Crystals of two elements: volume per atom, degree of spin polarisation near the Fermi level and density

This table gives calculated values of the volume per atom, degree of spin polarisation near the Fermi level and density for 8 crystals of two elements. The calculations were carried out with PBE in GPAW 26.7.0.

```
crystal    structure  volume per atom (Å³)  degree of spin polarisation (%)  density (g/cm³)
YFe2     cubic Laves                  16.0                             8.82            6.925
Fe3Sn     Cu3Au type                  13.9                            19.08            8.559
ZrMn2    cubic Laves                  14.4                            40.95            7.731
CrIr3     Cu3Au type                  13.9                            41.85           18.794
Mn3Ge     Cu3Au type                  12.2                            52.61            8.090
CoCu2         I4/mmm                  11.7                            62.05            8.810
NiPd            R-3m                  13.3                            77.55           10.270
CoPt       CsCl type                  13.7                            86.47           15.365
```

A higher degree of spin polarisation near the Fermi level usually goes together with a smaller volume per atom in this table. Not every pair follows this rule. With 86.47 % against 52.61 %, CoPt has a higher degree of spin polarisation near the Fermi level than Mn3Ge, but its volume per atom is larger: 13.7 Å³ compared with 12.2 Å³. Of all the entries, YFe2 shows the lowest degree of spin polarisation near the Fermi level and CoPt the highest, with values of 8.82 % and 86.47 % respectively. PBE usually gives volumes slightly larger than measured ones, and so densities that are slightly too low.